For 7 crystals of space group Immm, the table gives the net spin moment per atom and density of states near the Fermi level as calculated with r2SCAN in VASP. Before these calculations, the structures were relaxed with PBE.

| crystal | net moment per atom (μB) | DOS within 0.2 eV of the Fermi level (states/eV per atom) |
|---|---|---|
| Mn2Fe3 | 2.860 | 0.91 |
| Fe3Ni2 | 1.960 | 0.69 |
| Co3Ir2 | 1.240 | 1.09 |
| Co3Cu2 | 1.102 | 0.87 |
| Sr2MnO3 | 0.591 | 0.10 |
| Fe2MoB4 | 0.307 | 0.42 |
| Hf2TiSe6 | 0.066 | 0.54 |

No crystal here exceeds Mn2Fe3 in net spin moment per atom, and none falls below Hf2TiSe6. On the whole, a larger net spin moment per atom goes with a higher density of states near the Fermi level. The tendency does not hold for Sr2MnO3 and Hf2TiSe6. Although Sr2MnO3 has a larger net spin moment per atom (0.591 μB, compared with 0.066 μB), its density of states near the Fermi level is lower: 0.10 states/eV per atom against 0.54 states/eV per atom. The mean net spin moment per atom is 1.709 μB for the 3 crystals that contain iron and 0.750 μB for the others.